# Calculated maximum atomic spin moment and maximum gap near the Fermi level of point defects in crystals that contain chlorine

Here we collect the maximum atomic spin moment and maximum gap near the Fermi level of 13 point defects in crystals that contain chlorine. The values come from calculations with PBE+D3(BJ), run in VASP.

```
crystal    crystal structure                                                                  defect  max. spin moment of an atom (μB)  max. gap near the Fermi level (eV)
NbS2Cl2                 C2/m                                      S-on-Cl antisite, cell of 30 atoms                              0.34                                0.80
HfNCl                   R-3m  Hf vacancy, +1.6% biaxial strain in the (0001) plane, cell of 23 atoms                              0.35                                2.14
ZnCl2               P4_2/nmc                                              Sb-doped, cell of 24 atoms                              0.35                                1.95
Mg3Cl5F                 P3m1                                       Cl interstitial, cell of 37 atoms                              0.41                                3.58
MgCl2                   R-3m                        3.12% Se, +2% biaxial strain in the (0001) plane                              0.48                                3.71
ScCl3                    R-3                                                                12.5% Zr                              0.48                                3.36
CaCl2                    R3m                                 far pair of S dopants, cell of 48 atoms                              0.48                                3.73
HfTiCl8                   P2                                              Se-doped, cell of 30 atoms                              0.50                                0.90
BeCl2                   Ibam                                                                  25% Se                              0.51                                4.05
CaMgCl4                 C2/m                                               O-doped, cell of 36 atoms                              0.60                                4.05
NiCl2                   R-3m                      4.17% Se, −4.5% biaxial strain in the (0001) plane                              1.42                                0.53
VBrCl                     Cm                                            Br vacancy, cell of 35 atoms                              2.65                                0.67
CrAlCl2O2               Pmm2                                                                 12.5% N                              2.73                                1.19
```

CrAlCl2O2 with 12.5% N has the largest maximum atomic spin moment in the table, 2.73 μB. The S-on-Cl antisite in NbS2Cl2 has the smallest, 0.34 μB. Knowing the maximum gap near the Fermi level of a crystal here says little about its maximum atomic spin moment.